### Data on crystals of space group P3m1: bulk modulus and elastic constant C44

Listed here are 12 crystals of space group P3m1 together with their bulk modulus and elastic constant C44, which were computed with SevenNet-0 using SevenNet 0.13.0.

```json
[
  {"crystal": "Co6Ag5Ru3", "bulk modulus (GPa)": 144.4, "C44 (GPa)": 19.9},
  {"crystal": "MgMnO2", "bulk modulus (GPa)": 91.8, "C44 (GPa)": 27.8},
  {"crystal": "ZnCdO2", "bulk modulus (GPa)": 106.6, "C44 (GPa)": 20.2},
  {"crystal": "LaGdO3", "bulk modulus (GPa)": 117.1, "C44 (GPa)": 53.0},
  {"crystal": "CoNiPd", "bulk modulus (GPa)": 202.4, "C44 (GPa)": 48.9},
  {"crystal": "NiCu2Pt", "bulk modulus (GPa)": 172.7, "C44 (GPa)": 46.2},
  {"crystal": "Ta2WCN2", "bulk modulus (GPa)": 251.8, "C44 (GPa)": 80.8},
  {"crystal": "MgCoO2", "bulk modulus (GPa)": 118.0, "C44 (GPa)": 27.4},
  {"crystal": "MgZn4CdO6", "bulk modulus (GPa)": 118.0, "C44 (GPa)": 26.3},
  {"crystal": "MgZnCdO3", "bulk modulus (GPa)": 157.7, "C44 (GPa)": 45.1},
  {"crystal": "Al4SbPN2", "bulk modulus (GPa)": 75.5, "C44 (GPa)": 15.9},
  {"crystal": "NiCuRu", "bulk modulus (GPa)": 162.7, "C44 (GPa)": 54.9}
]
```

- The elastic constant C44 ranges from 15.9 GPa for Al4SbPN2 up to 80.8 GPa for Ta2WCN2.
- There is a general tendency for the bulk modulus to be higher in crystals whose elastic constant C44 is higher.
- MgMnO2 and Co6Ag5Ru3 go against this: MgMnO2 has the higher elastic constant C44 of the two (27.8 GPa against 19.9 GPa), yet its bulk modulus is lower (91.8 GPa against 144.4 GPa).